The table below lists the density of states near the Fermi level, mean nearest-neighbour distance and maximum zone-centre phonon frequency without LO shift of 10 crystals that contain strontium, all calculated with PBEsol in VASP 6.6.1.

```
crystal            structure  DOS within 0.2 eV of the Fermi level (states/eV per atom)  mean nearest-neighbour distance (Å)  max. phonon at Γ, no LO shift (cm⁻¹)
SrInH3      cubic perovskite                                                        0.3                                 2.27                                   509
SrZn2            cubic Laves                                                        0.7                                 3.00                                   134
SrCu2P2               I4/mmm                                                        0.3                                 2.53                                   322
SrSi2Pb2               P-3m1                                                        0.3                                 2.90                                   233
SrNbO3      cubic perovskite                                                        0.2                                 2.18                                   619
SrPt2            cubic Laves                                                        0.7                                 2.90                                   197
SrAlGe                 P-6m2                                                        0.4                                 2.78                                   355
SrLaPd4As4              C2/m                                                        0.4                                 2.67                                   229
SrSn2                 P6/mmm                                                        0.5                                 3.13                                   152
SrCaHg2              Heusler                                                        0.6                                 3.32                                   152
```

No other crystal in the table reaches the maximum zone-centre phonon frequency without LO shift of SrNbO3, 619 cm⁻¹, and none falls below that of SrZn2, 134 cm⁻¹. Where the mean nearest-neighbour distance is larger, the maximum zone-centre phonon frequency without LO shift is usually lower. SrCaHg2 and SrZn2 do not fit the pattern. The mean nearest-neighbour distance of SrCaHg2, 3.32 Å, is larger than that of SrZn2, 3.00 Å, but its maximum zone-centre phonon frequency without LO shift is higher: 152 cm⁻¹ versus 134 cm⁻¹.